Using VASP with r2SCAN, the volume per atom, band gap and density were calculated for 8 crystals that contain bromine, and the table below presents them side by side.

```
crystal         structure  volume per atom (Å³)  band gap (eV)  density (g/cm³)
RbBr          zinc blende                 57.94           4.65            2.370
K2IBr                R-3m                 40.11           4.44            2.950
NaSnBr3  cubic perovskite                 38.98           0.60            3.249
CsBr            rock salt                 49.07           4.89            3.601
KBr3           Cu3Au type                 29.71           0.00            3.896
RbBr            CsCl type                 35.22           4.83            3.898
ZnBr2            fluorite                 24.97           0.17            4.991
AgBr            rock salt                 24.19           1.25            6.445
```

The two ends of the table in density are AgBr, with 6.445 g/cm³, and RbBr (zinc blende), with 2.370 g/cm³, the former having the highest density and the latter the lowest density. If we order the crystals by volume per atom, we see that those with a larger volume per atom mostly have a lower density, though not in every case. A counterexample is provided by CsBr, whose volume per atom of 49.07 Å³ is larger than the 40.11 Å³ of K2IBr, while its density (3.601 g/cm³) is nevertheless higher than the 2.950 g/cm³ of K2IBr. At first sight one might expect CsBr to be less dense than K2IBr, because each of its atoms occupies more volume. Its atoms, however, are heavier on average, 106.4 u compared with 71.2 u, and because density is mean atomic mass over volume per atom, this is enough to make CsBr the denser crystal.